Calculated mean nearest-neighbour distance and surface energy for films with (11-20) faces

For 15 films with (11-20) faces, the table gives the mean nearest-neighbour distance and surface energy as calculated with PET-OMat-S in UPET.

```
crystal            crystal structure    film  mean nearest-neighbour distance (Å)  surface energy (J/m²)
HfVN2(11-20)                   P-6m2   5.3 Å                               1.9891                   1.32
Ge3C(11-20)                    P-6m2   3.6 Å                               2.0739                   0.19
ZnBeSe2(11-20)                  P3m1   7.7 Å                               2.2571                   0.24
Mg3P2(11-20)                   P-3m1  10.3 Å                               2.5673                   0.84
Ag3Au(11-20)                    R-3m   7.4 Å                               2.8566                   0.86
In3NiAg(11-20)                  P3m1   4.6 Å                               2.7237                   0.57
GeTe(11-20)                      R3m  16.9 Å                               2.7934                   0.28
FeCo2(11-20)                   P-3m1   4.9 Å                               2.3999                   2.44
LiAlS2(11-20)                   P3m1   9.4 Å                               2.2346                   0.27
Al2GaIn2P5(11-20)                R3m   4.0 Å                               2.3575                   0.55
Al4CuRu(11-20)                  R-3m   8.2 Å                               2.4740                   1.31
Y2CoAgBi2(11-20)                 R3m   7.0 Å                               2.7372                   0.85
CoRh(11-20)                  WC type   5.3 Å                               2.4929                   2.40
In2AsP(11-20)                   R-3m   7.8 Å                               2.6632                   0.46
PdIr(11-20)                     R-3m   5.4 Å                               2.5684                   2.04
```

No clear trend connects mean nearest-neighbour distance with surface energy in this table. FeCo2(11-20) tops the table in surface energy with 2.44 J/m², while Ge3C(11-20) is at the bottom with 0.19 J/m². With 2.5673 Å and 2.5684 Å, Mg3P2(11-20) and PdIr(11-20) are close in mean nearest-neighbour distance, while their surface energy is clearly apart (0.84 J/m² and 2.04 J/m²).